We calculated elastic constant C12 and longitudinal speed of sound for 10 crystals of space group P3m1 with optB88-vdW. CP2K was used for all runs. The results are listed below.

| crystal | C12 (GPa) | longitudinal speed of sound (km/s) |
|---|---|---|
| AlGaInSb3 | 26.28 | 3.870 |
| AlInSbAs | 34.18 | 4.173 |
| AlGaInAs3 | 35.56 | 4.624 |
| HgSiBiN | 39.58 | 2.833 |
| AlInAsP | 42.14 | 5.092 |
| Zn3HgSeS3 | 45.90 | 4.178 |
| HgSiPN | 50.84 | 4.690 |
| Al2PN | 68.17 | 8.524 |
| ZrHfCN | 152.03 | 6.646 |
| TaVMo | 172.52 | 5.055 |

TaVMo and AlGaInSb3 mark the two ends of the elastic constant C12 range. The value is 172.52 GPa for TaVMo and 26.28 GPa for AlGaInSb3. Crystals with a higher longitudinal speed of sound mostly have a higher elastic constant C12 as well. Compare AlInSbAs with HgSiBiN. The longitudinal speed of sound is 4.173 km/s for AlInSbAs and 2.833 km/s for HgSiBiN. The elastic constant C12 is 34.18 GPa for AlInSbAs and 39.58 GPa for HgSiBiN, so AlInSbAs has the lower elastic constant C12 despite its higher longitudinal speed of sound. AlInAsP and HgSiPN also break the trend. The longitudinal speed of sound is higher for AlInAsP: 5.092 km/s against 4.690 km/s. The elastic constant C12 of AlInAsP is nevertheless lower than that of HgSiPN, at 42.14 GPa against 50.84 GPa. Compare AlInAsP (longitudinal speed of sound 5.092 km/s, elastic constant C12 42.14 GPa) with TaVMo (longitudinal speed of sound 5.055 km/s, elastic constant C12 172.52 GPa). The longitudinal speeds of sound are close, the elastic constants C12 clearly differ. The 4 crystals that contain indium have a mean elastic constant C12 of 34.54 GPa. The others have a mean of 88.17 GPa.

Calculations of this kind do not show whether all of these crystals can be made. Some exist only on paper.